For 10 point defects in crystals that contain nitrogen, defect formation energy, outward shift of the neighbours and maximum shift of a host atom as calculated with PBE using VASP 6.6.1.

```
crystal	crystal structure	defect	defect formation energy (eV)	mean outward shift of neighbours (Å)	max. shift of a host atom (Å)
AlGaIn2N4	Cm	In-on-Ga antisite (site 1 of 2), cell of 32 atoms	0.9	0.150	0.2
SiGeN2O	Cm	O vacancy (next to 2 Si), cell of 29 atoms	5.6	-0.227	0.2
HfTi2N3	P-3m1	N vacancy (next to 3 Hf and 3 Ti), cell of 23 atoms	3.0	0.038	0.1
ScN	I4/mmm	Sc vacancy, −3% biaxial strain in the (001) plane, cell of 31 atoms	5.1	0.111	0.2
ScAl2InN4	Pm	N vacancy (next to 1 Al, 2 In and 1 Sc), cell of 31 atoms	2.5	0.013	0.4
MgSiN2	Pna2_1	N vacancy (site 1 of 2), cell of 31 atoms	5.3	0.029	0.2
Hf4Al2CN	P-3m1	C-on-N antisite, cell of 32 atoms	1.2	0.002	0.0
Si5GeN8	Pm	Si vacancy (site 1 of 5), cell of 27 atoms	11.2	0.131	0.2
AlGaPN	P3m1	N vacancy (next to 1 Al and 3 Ga), cell of 35 atoms	3.0	0.056	0.1
HfWN2	P-6m2	N vacancy (next to 2 Hf and 3 W), cell of 31 atoms	1.4	0.041	0.1
```

Of all entries, the In-on-Ga antisite in AlGaIn2N4 has the largest outward shift of the neighbours and the O vacancy in SiGeN2O the smallest outward shift of the neighbours, with 0.150 Å and -0.227 Å. In this table, maximum shift of a host atom does not follow outward shift of the neighbours in any clear way. Neutral defects only, with energies taken relative to the pure elements as the source and sink of atoms.